Band gap and effective electron mass of crystals of space group Cc that contain oxygen

The table below lists the band gap and effective electron mass of 7 crystals of space group Cc that contain oxygen, as calculated with LDA in VASP 6.6.1.

| crystal | band gap (eV) | electron mass (mₑ) |
|---|---|---|
| Li2SiGeO5 | 4.220 | 0.566 |
| SiGeN2O | 3.961 | 0.438 |
| HfSnO4 | 3.818 | 0.957 |
| HfSiN2O | 3.634 | 0.544 |
| Li2TeO3 | 2.621 | 0.907 |
| ZrWO5 | 2.134 | 1.168 |
| HfWO5 | 1.973 | 1.206 |

In general, a larger effective electron mass goes together with a smaller band gap. Compare Li2SiGeO5 with SiGeN2O. The effective electron mass is larger for Li2SiGeO5 (0.566 mₑ, against 0.438 mₑ), while the band gap of Li2SiGeO5 is larger (4.220 eV, against 3.961 eV). The band gap is largest for Li2SiGeO5, at 4.220 eV, and smallest for HfWO5, at 1.973 eV. These calculations do not determine whether every crystal listed can be made. Several exist only on paper.